Distance to the site's neighbours and maximum gap near the Fermi level for a set of point defects in crystals that contain sulfur

For each of 13 point defects in crystals that contain sulfur, the table shows the distance to the site's neighbours and maximum gap near the Fermi level. These figures were computed with r2SCAN, using the unnamed code.

| crystal | crystal structure | defect | mean distance to neighbours (Å) | max. gap near the Fermi level (eV) |
|---|---|---|---|---|
| GeS | – | 25% Sb, sheet | 2.854 | 0.4 |
| FePS | P2_1/c | Os-doped, cell of 36 atoms | 2.318 | 0.6 |
| In2S3 | R-3c | Si-doped, cell of 30 atoms | 2.433 | 0.7 |
| Sc2S3 | Fddd | Ti-doped, cell of 40 atoms | 2.511 | 0.9 |
| Zn2SeS | P3m1 | Fe-doped, cell of 32 atoms | 2.387 | 1.0 |
| CdCu2SiS4 | Pmn2_1 | Cl-doped, cell of 32 atoms | 2.876 | 1.2 |
| Zr3Hf2S10 | – | P-doped, sheet, cell of 30 atoms | 2.578 | 1.2 |
| SiS2 | – | 11.1% Ga, sheet | 2.419 | 1.6 |
| Li3NbS4 | P-43m | 8.33% Ga | 2.623 | 1.8 |
| CdS | wurtzite | 12.5% Ti | 2.473 | 2.0 |
| Ga2TeS2 | I4_1md | I-doped, cell of 30 atoms | 2.667 | 2.0 |
| GeS2 | Fdd2 | Sn-doped, cell of 36 atoms | 2.412 | 2.8 |
| Li2S | antifluorite | 7.69% Cl | 2.628 | 3.9 |

No clear trend links the distances to the site's neighbours to the maximum gaps near the Fermi level in these data.